**Calculated distance to the site's neighbours and substitution energy of germanium-doped crystals**

Listed below are the calculated distance to the site's neighbours and substitution energy of 8 germanium-doped crystals. The calculations were done with PBEsol in VASP.

| crystal | crystal structure | defect | mean distance to neighbours (Å) | substitution energy (eV) |
|---|---|---|---|---|
| Al5GaN6 | P3m1 | Ge-doped, cell of 48 atoms | 1.97 | 4.5 |
| Sc4Al2GaInN8 | P2/m | Ge-doped, cell of 32 atoms | 2.15 | 3.1 |
| AlIn2N3 | P3m1 | Ge-doped, cell of 36 atoms | 1.98 | 2.9 |
| CsHgSb | P6_3/mmc | Ge-doped, cell of 24 atoms | 2.63 | 1.0 |
| In3P2N | Pm | Ge-doped, cell of 24 atoms | 2.58 | 0.7 |
| In2CuS4 | spinel | Ge-doped, cell of 28 atoms | 2.45 | 0.3 |
| SrAuSi3 | I4mm | Ge-doped, cell of 25 atoms | 2.59 | 0.1 |
| MgCuSi | P-62m | Ge-doped, cell of 27 atoms | 2.62 | 0.0 |

The largest distance to the site's neighbours in the table belongs to Ge-doped CsHgSb, with 2.63 Å, and the smallest distance to the site's neighbours to Ge-doped Al5GaN6, with 1.97 Å. In most cases, a larger distance to the site's neighbours goes together with a lower substitution energy.

The trend does not hold for Ge-doped CsHgSb and Ge-doped In2CuS4. Although Ge-doped CsHgSb has the larger distance to the site's neighbours of the two (2.63 Å against 2.45 Å), its substitution energy is higher than that of Ge-doped In2CuS4 (1.0 eV against 0.3 eV). For the 3 crystals that contain aluminium, the mean distance to the site's neighbours comes to 2.03 Å. The other crystals give a mean of 2.57 Å. We consider neutral defects only, and their energies are for atoms exchanged with the pure elements.